### Crystals that contain gallium: volume per atom and formation energy

For 9 crystals that contain gallium I calculated the volume per atom and formation energy with PBE, using VASP. The results are in the table below.

| crystal | volume per atom (Å³) | formation energy (eV/atom) |
|---|---|---|
| Sc6Mn6Ga16Os (Immm) | 16.51 | -0.302 |
| YGa2InN4 (Pmm2) | 11.92 | -0.272 |
| PrGa2Co3 (P6/mmm) | 15.50 | -0.313 |
| LaGa2BiO6 (P-3m1) | 14.24 | -2.016 |
| Sc2GaBi3 (P-6m2) | 28.87 | -0.308 |
| Al2Ga2Cu7 (P-6m2) | 13.64 | -0.121 |
| GaNi2Sn3 (Fd-3m) | 18.84 | -0.026 |
| Dy3GaFeSe7 (P6_3) | 23.52 | -1.560 |
| Li2Al3Ga (Pmmm) | 17.77 | 0.097 |

In this set, volume per atom and formation energy do not seem to be related in any clear way. Formation energy ranges from -2.016 eV/atom for LaGa2BiO6 up to 0.097 eV/atom for Li2Al3Ga.